## Volume per atom, elastic constant C12 and elastic constant C33 of crystals of space group P-6m2

The volume per atom, elastic constant C12 and elastic constant C33 shown for these 11 crystals of space group P-6m2 come from PBEsol calculations run in VASP.

| crystal | volume per atom (Å³) | C12 (GPa) | C33 (GPa) |
|---|---|---|---|
| SrGeSn | 28.54 | 70.6 | 53.7 |
| RbSn2AsBr2 | 31.15 | 24.6 | 62.0 |
| CaLiAs | 20.97 | 31.6 | 101.3 |
| Al3Cd | 17.62 | 60.4 | 103.6 |
| Y4P2Se3 | 25.92 | 66.4 | 121.8 |
| Al3Ni | 14.24 | 85.0 | 197.6 |
| TiNbAlC | 13.91 | 94.0 | 289.9 |
| Ni7Si4 | 11.15 | 208.8 | 340.8 |
| Zr2TiNbN4 | 10.81 | 168.9 | 580.6 |
| Nb2WCN2 | 10.62 | 245.3 | 742.6 |
| Ta2W3C5 | 10.69 | 231.2 | 900.5 |

Of the crystals listed, Nb2WCN2 has the highest elastic constant C12, at 245.3 GPa, and RbSn2AsBr2 the lowest, at 24.6 GPa. Where the volume per atom is larger, the elastic constant C12 is usually lower. SrGeSn runs against this: its volume per atom is larger than that of CaLiAs (28.54 Å³ against 20.97 Å³), yet its elastic constant C12 is higher (70.6 GPa against 31.6 GPa). Averaged over the 3 crystals that contain carbon, the elastic constant C12 is 190.2 GPa, against 89.5 GPa for the rest.